### Crystals that contain carbon: density of states near the Fermi level, degree of spin polarisation near the Fermi level and net spin moment per atom

The table below covers 11 crystals that contain carbon. For each one it gives the density of states near the Fermi level, degree of spin polarisation near the Fermi level and net spin moment per atom as I computed them with PBEsol in Quantum ESPRESSO.

| crystal | structure | DOS within 0.2 eV of the Fermi level (states/eV per atom) | degree of spin polarisation (%) | net moment per atom (μB) |
|---|---|---|---|---|
| Ca3VAs2C | P-6m2 | 0.58 | 22 | 0.32 |
| Nb2CrCN2 | P-3m1 | 0.34 | 16 | 0.40 |
| VWCN | I-4m2 | 0.65 | 6 | 0.04 |
| Mn3C4 | Immm | 0.67 | 12 | 0.42 |
| HfCrC2 | P4/mmm | 0.57 | 54 | 0.39 |
| ZrCr2CN2 | I4mm | 0.51 | 25 | 0.60 |
| NbCr4C5 | R-3m | 0.72 | 35 | 0.47 |
| AlFe3C | Pm-3m | 0.98 | 54 | 0.59 |
| FeCO3 | R-3c | 0.92 | 100 | 0.80 |
| V2CN | P-3m1 | 0.82 | 8 | 0.11 |
| Sc3FeC4 | Immm | 0.38 | 10 | 0.06 |

I get the largest net spin moment per atom for FeCO3, 0.80 μB, and the smallest net spin moment per atom for VWCN, 0.04 μB. I see a tendency for a higher degree of spin polarisation near the Fermi level to come with a larger net spin moment per atom, with a few entries that don't follow it. One case that doesn't fit is HfCrC2 compared with ZrCr2CN2. The degree of spin polarisation near the Fermi level of HfCrC2 is 54 % and that of ZrCr2CN2 is 25 %, but the net spin moment per atom of HfCrC2 (0.39 μB) is smaller than the 0.60 μB of ZrCr2CN2.